Crystals of space group P4/mmm that contain tungsten: mean nearest-neighbour distance, elastic constant C44 and formation energy

The table below lists the mean nearest-neighbour distance, elastic constant C44 and formation energy of 10 crystals of space group P4/mmm that contain tungsten, calculated with PET-OMat-S in UPET.

| crystal | mean nearest-neighbour distance (Å) | C44 (GPa) | formation energy (eV/atom) |
|---|---|---|---|
| VW2MoSi8 | 2.5761 | 172.50 | -0.395 |
| NbWC2 | 2.2153 | 125.98 | -0.120 |
| Ti2InW | 2.7911 | 76.39 | -0.185 |
| AlCo2W | 2.5529 | 101.65 | -0.140 |
| Ti2Ru3W | 2.6520 | 110.85 | -0.420 |
| NbAl6W | 2.7160 | 93.44 | -0.281 |
| VWN2 | 2.1203 | 20.61 | -0.448 |
| TaNbW2 | 2.8112 | 52.18 | -0.051 |
| Pt2WMo | 2.7349 | 174.16 | -0.227 |
| W2SiN | 2.3520 | 28.74 | 0.789 |

No clear trend connects the elastic constant C44 with the formation energy for these crystals. The highest elastic constant C44 in the table belongs to Pt2WMo, with 174.16 GPa. The lowest belongs to VWN2, with 20.61 GPa.